# Crystals of three elements: Poisson's ratio and shear modulus

Each row is one of 9 crystals of three elements. The columns hold Poisson's ratio and shear modulus. The values come from PET-MAD-S 1.6+D3(BJ) calculations run in UPET.

| crystal | Poisson's ratio | shear modulus (GPa) |
|---|---|---|
| ZnMoN2 (P6_3/mmc) | 0.2949 | 136.4 |
| RuAsP (Pmn2_1) | 0.1789 | 123.9 |
| Ga4AsP3 (Pm) | 0.2444 | 48.0 |
| Hf3Ge3N8 (C2) | 0.3814 | 39.8 |
| Ga2SeS (Cm) | 0.2538 | 20.3 |
| ZnGeBr6 (R3) | 0.2716 | 10.2 |
| ZrHfCl8 (P2) | 0.2355 | 7.9 |
| ZrHfBr8 (P2) | 0.2404 | 7.9 |
| H6Se4C13 (P-1) | 0.3297 | 3.9 |

The Poisson's ratio ranges from 0.1789 for RuAsP to 0.3814 for Hf3Ge3N8. Knowing the Poisson's ratio of a crystal here says little about its shear modulus.